Listed below are the minimum direct gap and effective electron mass of 19 crystals with the zinc-blende structure. None of the values is taken from experiment: each was calculated with GLLB-SC, with GPAW 26.7.0 used for the runs. All structures used here had been relaxed beforehand, with r2SCAN.

```
crystal  minimum direct gap (eV)  electron mass (mₑ)
BP                           4.1                0.32
BeTe                         4.9                0.36
ZnTe                         2.0                0.10
HfC                          1.1                0.50
CdSe                         1.4                0.09
TiC                          1.3                0.39
SiC                          5.6                0.30
ZrC                          1.2                0.91
BSb                          2.8                0.34
AlP                          4.7                0.33
AlAs                         3.3                0.32
BN                          11.3                0.39
SnC                          1.1                0.08
GaP                          3.0                0.32
CuBr                         2.1                0.21
CuI                          2.6                0.17
CuCl                         2.5                0.30
BAs                          3.9                0.29
InP                          1.4                0.08
```

When the effective electron mass is compared with the minimum direct gap, no consistent pattern is found for these crystals. The table may be divided into the 5 crystals that contain carbon and the others. The mean effective electron mass is 0.44 mₑ in the first group and 0.26 mₑ in the second. The series CuCl 0.30 mₑ, CuBr 0.21 mₑ, CuI 0.17 mₑ may be considered. A single element is replaced by the next one down its group each time, and the effective electron mass is found to decrease at every step.